**A table of point defects in crystals that contain nitrogen and their maximum atomic spin moment, substitution energy and change in volume per atom**

This table covers 7 point defects in crystals that contain nitrogen. Its columns show the maximum atomic spin moment, substitution energy and change in volume per atom. Each value is the result of a calculation with PBE, done in the unnamed code.

```
crystal    crystal structure                      defect  max. spin moment of an atom (μB)  substitution energy (eV)  change in volume (%)
YGa2N3                  P3m1  Mn-doped, cell of 24 atoms                               3.0                      1.14                 -0.12
GaN                 wurtzite  Er-doped, cell of 36 atoms                               2.9                     -0.67                  2.54
Al6As3P2N               P31m  Er-doped, cell of 36 atoms                               2.7                     -0.09                  1.94
Hf2TiVN4                P2/m  Sn-doped, cell of 32 atoms                               1.4                      5.25                  2.52
ZrTi3N4                 Cmmm   V-doped, cell of 32 atoms                               0.7                      1.21                 -1.92
Sr6GaN5             P6_3/mcm   C-doped, cell of 24 atoms                               0.4                      2.88                  0.94
GaInN2                    Cm   C-doped, cell of 36 atoms                               0.3                      2.94                  0.55
```

The substitution energy ranges from -0.67 eV for Er-doped GaN up to 5.25 eV for Sn-doped Hf2TiVN4. Crystals with a larger maximum atomic spin moment mostly have a lower substitution energy. The rule is not strict, though. Sn-doped Hf2TiVN4 and C-doped Sr6GaN5 go against the trend. The maximum atomic spin moment is 1.4 μB for Sn-doped Hf2TiVN4 and 0.4 μB for C-doped Sr6GaN5. But the substitution energy is 5.25 eV for Sn-doped Hf2TiVN4 and 2.88 eV for C-doped Sr6GaN5, so it is higher for Sn-doped Hf2TiVN4.

These are neutral defects. The energies count atoms as coming from, or going to, the pure elements.